The table lists the surface energy and mean nearest-neighbour distance of 17 films that contain tin. All values were calculated with PET-MAD-S 1.6 in UPET.

| crystal | crystal structure | film | surface energy (J/m²) | mean nearest-neighbour distance (Å) |
|---|---|---|---|---|
| ZnSnSb2(110) | I-42d | 6.7 Å | 0.56 | 2.672 |
| Li7Sn2(100) | Cmmm | 9.7 Å | 0.59 | 2.705 |
| Hf2SiSn(010) | P2_1/m | 7.8 Å | 1.57 | 2.658 |
| RuSn2(100) | I4/mcm | 15.9 Å | 1.11 | 2.713 |
| Ti3Sn(001) | Cmcm | 7.0 Å | 1.74 | 2.858 |
| CuAg2Sn(100) | Pmn2_1 | 9.2 Å | 0.79 | 2.748 |
| CdCu2Sn(11-20) | P-6m2 | 6.3 Å | 0.93 | 2.543 |
| HfSn2(0001) | P6_222 | 12.6 Å | 1.30 | 2.965 |
| Mg2PtSn(0001) | P6_3/mmc | 8.4 Å | 1.08 | 2.735 |
| Sn4PbTe5(110) | I4/mmm | 12.9 Å | 0.16 | 2.972 |
| SnS2(110) | I-42d | 13.6 Å | 0.61 | 2.370 |
| Cu2AgAuSn2(100) | I4mm | 4.1 Å | 0.82 | 2.569 |
| TiSnS4(110) | Imma | 10.2 Å | 0.42 | 2.387 |
| Pt2SiSn(100) | Pmn2_1 | 7.2 Å | 1.32 | 2.442 |
| SnSiO4(100) | P-42_1m | 6.8 Å | 1.12 | 1.740 |
| Rh2IrSn(100) | I4/mmm | 4.0 Å | 1.70 | 2.626 |
| Cs2SnF6(11-20) | P-3m1 | 6.3 Å | 0.34 | 2.168 |

No clear tendency connects the surface energy with the mean nearest-neighbour distance in these crystals.